Results for crystals of space group F-43m that contain oxygen: lattice parameter a and minimum optical phonon frequency

For 19 crystals of space group F-43m that contain oxygen, the table lists lattice parameter a and minimum optical phonon frequency. These are calculated values, obtained with MACE-MPA-0 in MACE 0.3.16.

```
crystal,a (Å),min. optical phonon at Γ (cm⁻¹)
MgIn4CdO8,9.186,77.1
K2MgSnO4,8.930,-168.4
BaCaYBiO6,8.631,-199.1
MgGa4CdO8,8.597,121.0
TiNi4SnO8,8.518,121.0
SrLaAgTeO6,8.364,-243.2
MgCr4O8,8.360,117.2
MgAl4CdO8,8.322,159.0
CaZrSnPbO6,8.277,-203.6
CaLiNbPbO6,8.266,-246.0
Al4CoCuO8,8.194,146.5
BaEuHfTiO6,8.159,-116.0
BaMgZrTiO6,8.125,-246.8
HfTiSnPbO6,8.103,-168.0
EuHfTiPbO6,8.101,-153.4
KLaRuSnO6,8.077,-226.8
CaNbFePbO6,8.021,-193.0
SrCaTaFeO6,8.000,-188.5
CuSO4,7.884,-123.0
```

Of all the crystals here, MgIn4CdO8 has the largest lattice parameter a (9.186 Å) and CuSO4 the smallest (7.884 Å). I can't see any clear relation between lattice parameter a and minimum optical phonon frequency in this table. If you take the 3 crystals that contain cadmium, their mean lattice parameter a comes to 8.702 Å, against 8.251 Å for the remainder. Although SrLaAgTeO6 and MgAl4CdO8 share nearly the same lattice parameter a, 8.364 Å against 8.322 Å, the minimum optical phonon frequency of SrLaAgTeO6 is −243.2 cm⁻¹ and that of MgAl4CdO8 is 159.0 cm⁻¹, a clear difference. Replacing one element by the next one down its group raises the lattice parameter a at each step: MgAl4CdO8 8.322 Å, MgGa4CdO8 8.597 Å, MgIn4CdO8 9.186 Å. If you spot a minus sign among the phonon frequencies, that mode is imaginary, and it shows the structure is unstable in the form we've modelled.